# Computed distance to the site's neighbours and maximum atomic spin moment for point defects in crystals that contain silicon

The table below gives calculated values of the distance to the site's neighbours and maximum atomic spin moment for 7 point defects in crystals that contain silicon. All calculations used r2SCAN+D3(BJ) as implemented in the unnamed plane-wave code.

```
crystal    crystal structure                             defect  mean distance to neighbours (Å)  max. spin moment of an atom (μB)
TiSiO4                  P2_1                            4.17% N                           1.7942                              0.55
SiO2                  rutile         Ir-doped, cell of 48 atoms                           1.9364                              0.52
Si2GeN4                 Imma          C-doped, cell of 28 atoms                           1.9372                              0.33
Mg2SiGeN4               P2_1         Bi-doped, cell of 32 atoms                           2.4433                              0.12
SiS2               CdI2 type                           11.1% Nb                           2.4515                              0.51
CdSiAs2                I-42d         Ge-doped, cell of 32 atoms                           2.5020                              0.20
ScSiSe3                    –  Tl-doped, sheet, cell of 40 atoms                           2.6355                              0.16
```

Crystals with a larger distance to the site's neighbours tend to have a smaller maximum atomic spin moment. For Ge-doped CdSiAs2 and Bi-doped Mg2SiGeN4, the trend does not hold: the distance to the site's neighbours is 2.5020 Å for Ge-doped CdSiAs2 and 2.4433 Å for Bi-doped Mg2SiGeN4, whereas the maximum atomic spin moment is 0.20 μB and 0.12 μB, respectively, so the maximum atomic spin moment of Ge-doped CdSiAs2 is larger. TiSiO4 with 4.17% N shows the largest maximum atomic spin moment in the set, 0.55 μB, and Bi-doped Mg2SiGeN4 the smallest, 0.12 μB. The distance to the site's neighbours hardly distinguishes Ir-doped SiO2 (1.9364 Å) from C-doped Si2GeN4 (1.9372 Å), but the maximum atomic spin moment does, at 0.52 μB and 0.33 μB.